## Band gaps of crystals of three elements

Using HSE06@PBE as implemented in GPAW 26.7.0, we computed the band gaps of 13 crystals of three elements, and the table shows them side by side. The structures themselves come from an earlier relaxation with PBEsol. Mean atomic masses are fixed by the formula alone and are not outputs of the calculations.

```
crystal            mean atomic mass (u)  band gap (eV)
Cs2PdI6 (I4/mmm)                    126          0.842
Ge3PbTe4 (Cm)                       117          0.899
K5Sr2Sb3 (I4/mmm)                    74          1.147
LuGaO3 (R3)                          59          5.093
Y3SbO6 (R3)                          48          4.118
Rb2Zr2O5 (P4/mmm)                    48          3.629
MgBeSe2 (P3m1)                       48          3.622
BaSr3F8 (C2/m)                       46          8.935
WSiO5 (I4mm)                         42          3.580
Mg2AsCl (P3m1)                       40          2.007
LiAgF2 (P6_3/mmc)                    38          3.494
Mg3CdO4 (Cm)                         31          2.844
KBC7 (Amm2)                          15          0.674
```

Across the table, band gaps run from 0.674 eV for KBC7 to 8.935 eV for BaSr3F8. Knowing the band gap of a crystal here says little about its mean atomic mass.